## Crystals of space group Pm: volume per atom, density and Poisson's ratio

This entry collects the volume per atom, density and Poisson's ratio of 9 crystals of space group Pm. The values are results of rev-vdW-DF2 calculations performed with VASP 6.6.1.

\begin{tabular}{lrrr}
\hline
crystal & volume per atom (Å³) & density (g/cm³) & Poisson's ratio \\
\hline
Mg2CdSnO4 & 12.93 & 5.5 & 0.3293 \\
Cu2C2SN2O & 15.66 & 3.0 & 0.3361 \\
Ag2C2SN2O & 17.21 & 3.8 & 0.3744 \\
Au2C2SN2O & 17.82 & 5.8 & 0.3461 \\
WMoTeS3 & 19.99 & 7.0 & 0.2232 \\
HfPtSe2S2 & 21.62 & 7.6 & 0.2532 \\
ZrPtSe2S2 & 21.79 & 6.5 & 0.2560 \\
ZrSnSe2S2 & 24.59 & 4.9 & 0.2766 \\
Ge4TeSe3 & 24.73 & 5.5 & 0.2615 \\
\hline
\end{tabular}

The values of Poisson's ratio lie between 0.2232, found for WMoTeS3, and 0.3744, found for Ag2C2SN2O. As a rule, the density and the Poisson's ratio move in opposite directions in this table, although individual crystals may depart from this.

The tendency does not hold for Au2C2SN2O and ZrSnSe2S2. With a density of 5.8 g/cm³, Au2C2SN2O lies above ZrSnSe2S2 at 4.9 g/cm³, yet the Poisson's ratio of Au2C2SN2O is higher, with 0.3461 against 0.2766. Of the crystals listed, 4 contain oxygen. Their mean Poisson's ratio is 0.3465, compared with 0.2541 for the others. The series Cu2C2SN2O 0.3361, Ag2C2SN2O 0.3744, Au2C2SN2O 0.3461 differs in one element only, taken successively down a group, but the Poisson's ratio does not change monotonically.